### Computed work function and maximum atomic spin moment for films that contain chromium

Below are the work function and maximum atomic spin moment of 10 films that contain chromium. All values come from calculations with PBE in CP2K. Relaxation of the crystal structures had been done beforehand with PBEsol.

| crystal | crystal structure | film | work function (eV) | max. spin moment of an atom (μB) |
|---|---|---|---|---|
| Cr3Te4(110) | C2/m | 3.7 Å | 4.549 | 4.2 |
| CrSb(10-10) | NiAs type | 6.8 Å | 4.784 | 3.5 |
| CrCuS2(11-20) | R3m | 6.9 Å | 4.672 | 3.4 |
| Cr2AlAs(100) | P2_1 | 4.7 Å | 4.158 | 0.0 |
| TaCrO4(010) | Cmmm | 9.8 Å | 5.430 | 3.0 |
| NaCrSe2(11-20) | R-3m | 3.7 Å | 4.079 | 3.4 |
| Cr3S4(001) | C2/m | 5.2 Å | 5.404 | 2.0 |
| CrTe(11-20) | NiAs type | 4.0 Å | 4.230 | 4.4 |
| TiCrN2(110) | P4/mmm | 6.2 Å | 3.340 | 3.1 |
| CrSe(11-20) | NiAs type | 5.5 Å | 4.124 | 4.0 |

Across this set, the work function does not follow the maximum atomic spin moment in any clear way. The largest maximum atomic spin moment in the table belongs to CrTe(11-20) (4.4 μB), the smallest to Cr2AlAs(100) (0.0 μB).